**Net spin moment per atom and mean nearest-neighbour distance in a set of sheets that contain selenium**

For 8 sheets that contain selenium the calculated net spin moment per atom and mean nearest-neighbour distance are given below. The calculations used PBEsol and were run in VASP.

```json
[
  {"crystal": "Mn4TeSe3", "net moment per atom (μB)": 0.69, "mean nearest-neighbour distance (Å)": 2.36},
  {"crystal": "VSnSeS3", "net moment per atom (μB)": 0.11, "mean nearest-neighbour distance (Å)": 2.39},
  {"crystal": "V2Se3S", "net moment per atom (μB)": 0.30, "mean nearest-neighbour distance (Å)": 2.40},
  {"crystal": "TiVTe2Se2", "net moment per atom (μB)": 0.21, "mean nearest-neighbour distance (Å)": 2.56},
  {"crystal": "VSbTeSe3", "net moment per atom (μB)": 0.15, "mean nearest-neighbour distance (Å)": 2.56},
  {"crystal": "HfVTe2Se2", "net moment per atom (μB)": 0.23, "mean nearest-neighbour distance (Å)": 2.60},
  {"crystal": "ZrVTe2Se2", "net moment per atom (μB)": 0.22, "mean nearest-neighbour distance (Å)": 2.60},
  {"crystal": "VSbTe2Se2", "net moment per atom (μB)": 0.18, "mean nearest-neighbour distance (Å)": 2.61}
]
```

Across these crystals, the net spin moment per atom does not follow the mean nearest-neighbour distance in any obvious way. Of all entries, Mn4TeSe3 shows the largest net spin moment per atom (0.69 μB) and VSnSeS3 the smallest (0.11 μB).